Given below are band gap, effective electron mass and volume per atom of 14 crystals of space group R3m that contain oxygen, as calculated with LDA using VASP.

| crystal | band gap (eV) | electron mass (mₑ) | volume per atom (Å³) |
|---|---|---|---|
| MgAl3GaCdO8 | 3.3 | 0.329 | 10.0 |
| MgAlGa3CdO8 | 2.7 | 0.278 | 10.5 |
| ScZnAlO4 | 3.3 | 0.420 | 10.5 |
| ScZnGaO4 | 2.5 | 0.352 | 10.9 |
| MgGaInO4 | 2.2 | 0.255 | 11.4 |
| SrTiO3 | 1.8 | 0.523 | 11.5 |
| BaSrTi2O6 | 1.9 | 0.583 | 12.0 |
| CaMgPt3O8 | 1.4 | 0.975 | 12.1 |
| K2TaNbO6 | 1.8 | 0.397 | 12.4 |
| GaInCdO4 | 0.7 | 0.164 | 12.4 |
| GaInGeO4 | 0.8 | 0.263 | 12.6 |
| SrCaPt3O8 | 0.7 | 1.380 | 13.3 |
| BaCaPt3O8 | 0.4 | 1.906 | 13.9 |
| YInCdO4 | 1.1 | 0.207 | 14.6 |

Where the volume per atom is larger, the band gap is usually smaller. Compare YInCdO4 (volume per atom 14.6 Å³, band gap 1.1 eV) with GaInCdO4 (volume per atom 12.4 Å³, band gap 0.7 eV). YInCdO4 has the larger volume per atom, yet the larger band gap.